The table lists the density of states near the Fermi level and mean nearest-neighbour distance of 8 crystals of space group P4/mmm that contain silver, calculated with PBE in VASP.

```
crystal     DOS within 0.2 eV of the Fermi level (states/eV per atom)  mean nearest-neighbour distance (Å)
Sr2TlAgO4                                                         0.0                                2.249
Mg2CuAg                                                           0.3                                2.783
Ga4AgPt                                                           0.4                                2.644
Ni4CuAgSn2                                                        0.6                                2.616
ScAgSe2                                                           0.3                                2.756
Cd2CuAg                                                           0.3                                2.830
ZnAg                                                              0.3                                2.758
BaGa4Ag3                                                          0.5                                2.820
```

In this table, the mean nearest-neighbour distance and the density of states near the Fermi level show no clear relation.